**Crystals that contain oxygen: effective electron mass and minimum direct gap**

The table lists the effective electron mass and minimum direct gap of 15 crystals that contain oxygen, calculated with LAK in VASP. Before these calculations, the structures had been relaxed with another method, PBEsol. Mean atomic masses come straight from the formula, not from the calculations.

| crystal | structure | mean atomic mass (u) | electron mass (mₑ) | minimum direct gap (eV) |
|---|---|---|---|---|
| NaLi7O4 | Cm | 11.3 | 0.725 | 5.32 |
| Sc2AlGaO6 | Cm | 28.3 | 0.553 | 4.85 |
| Mg2SiSnO6 | R3 | 29.1 | 0.393 | 4.73 |
| ZrSiO4 | P-4m2 | 30.6 | 0.372 | 3.18 |
| CaTiMoO6 | P312 | 31.1 | 2.588 | 3.25 |
| ZrGeO4 | Cmmm | 38.0 | 0.421 | 2.21 |
| Ti2AlAuO6 | Pmm2 | 41.6 | 2.784 | 1.61 |
| La2ScAlO6 | Fm-3m | 44.6 | 0.583 | 3.83 |
| La2ScAlO6 | P4/mmm | 44.6 | 0.577 | 3.53 |
| AlCuW2O8 | P2 | 48.9 | 2.255 | 0.88 |
| Ba2TiSnO6 | Pmm2 | 53.7 | 1.671 | 3.34 |
| PbZrO3 | cubic perovskite | 69.3 | 0.299 | 3.08 |
| Ca5Te4O | I4/mmm | 72.7 | 0.496 | 1.60 |
| ScPb2BiO6 | P4/mmm | 76.4 | 0.323 | 0.56 |
| HfSnPb2O6 | Amm2 | 80.8 | 0.337 | 3.05 |

- For the minimum direct gap, the extremes are NaLi7O4 at 5.32 eV and ScPb2BiO6 at 0.56 eV.
- In most cases, a crystal with a higher mean atomic mass has a smaller minimum direct gap.
- The tendency does not hold for Ba2TiSnO6 and ZrGeO4: Ba2TiSnO6 has the higher mean atomic mass, 53.7 u against 38.0 u, but a larger minimum direct gap, 3.34 eV against 2.21 eV.
- Another case to look at is La2ScAlO6 (Fm-3m) compared with ZrSiO4. Although La2ScAlO6 (Fm-3m) has the higher mean atomic mass of the two, at 44.6 u against 30.6 u, its minimum direct gap is larger: 3.83 eV for La2ScAlO6 (Fm-3m), 3.18 eV for ZrSiO4.